**Maximum zone-centre phonon frequency without LO shift, longitudinal speed of sound and band gap in a set of crystals that contain aluminium**

Below you'll find maximum zone-centre phonon frequency without LO shift, longitudinal speed of sound and band gap of 9 crystals that contain aluminium, as calculated with PBEsol in VASP.

```
crystal                   max. phonon at Γ, no LO shift (cm⁻¹)  longitudinal speed of sound (km/s)  band gap (eV)
AlGaS5 (I-4)                                            466.82                                4.75           2.04
Al3GaSb3P (Cm)                                          403.23                                4.90           0.37
AlCuIr (half-Heusler)                                   278.66                                4.19           0.00
TiAlCu2 (Heusler)                                       293.49                                6.08           0.00
Al2PN (P3m1)                                            641.89                                8.34           0.00
AlCo2Pt (Pmmm)                                          330.86                                5.33           0.00
AlSb (Cmcm)                                             254.16                                4.25           0.00
YAlO3 (cubic perovskite)                                797.09                                8.69           2.80
AlGaIn3P5 (R3m)                                         436.31                                5.36           0.78
```

There is a tendency for longitudinal speed of sound and maximum zone-centre phonon frequency without LO shift to rise together: where the longitudinal speed of sound is higher, the maximum zone-centre phonon frequency without LO shift is usually higher too. TiAlCu2 goes against this: its longitudinal speed of sound is higher than that of AlGaS5 (6.08 km/s against 4.75 km/s), yet its maximum zone-centre phonon frequency without LO shift is lower, 293.49 cm⁻¹ against 466.82 cm⁻¹. The highest maximum zone-centre phonon frequency without LO shift in the table belongs to YAlO3 at 797.09 cm⁻¹, and the lowest to AlSb at 254.16 cm⁻¹.